Reading a table of carbon interstitials: defect formation energy and density of states near the Fermi level

The table below lists the defect formation energy and density of states near the Fermi level of 8 carbon interstitials, all calculated with PBEsol in VASP 6.6.1.

| crystal | crystal structure | defect | defect formation energy (eV) | DOS within 0.4 eV of the Fermi level (states/eV per atom) |
|---|---|---|---|---|
| TiC | rock salt | C interstitial, cell of 33 atoms | 4.8 | 0.19 |
| WMoC2 | Pmm2 | C interstitial, cell of 33 atoms | 4.1 | 0.20 |
| TaNb2N3 | P-6m2 | C interstitial, cell of 25 atoms | 5.8 | 0.21 |
| Ti5NbN6 | C2/m | C interstitial, cell of 37 atoms | 5.4 | 0.40 |
| TaNbMoP3 | P3m1 | C interstitial, +1% biaxial strain in the (0001) plane, cell of 25 atoms | 3.4 | 0.40 |
| LaZnPd2 | P6_3/mmc | C interstitial, cell of 33 atoms | 2.3 | 0.45 |
| Zr | hcp | C interstitial, cell of 37 atoms | -1.7 | 1.03 |
| Ta | bcc | C interstitial, cell of 33 atoms | -0.9 | 1.10 |

As a general tendency, where the defect formation energy is higher, the density of states near the Fermi level is lower. Compare the C interstitial in TaNb2N3 with the C interstitial in TiC: the C interstitial in TaNb2N3 has the higher defect formation energy, 5.8 eV as against 4.8 eV, and yet its density of states near the Fermi level (0.21 states/eV per atom) is higher than that of the C interstitial in TiC (0.19 states/eV per atom). A further case runs against the trend. For the C interstitial in Ti5NbN6 the defect formation energy is 5.4 eV and for the C interstitial in WMoC2 it is 4.1 eV, so the C interstitial in Ti5NbN6 has the higher defect formation energy. Even so, the density of states near the Fermi level of the C interstitial in Ti5NbN6, 0.40 states/eV per atom, is higher than the 0.20 states/eV per atom of the C interstitial in WMoC2. At one end of the range of densities of states near the Fermi level stands the C interstitial in Ta, with 1.10 states/eV per atom. At the other end is the C interstitial in TiC, with 0.19 states/eV per atom.

Defect energies here refer to neutral defects, with atoms exchanged with the pure elements.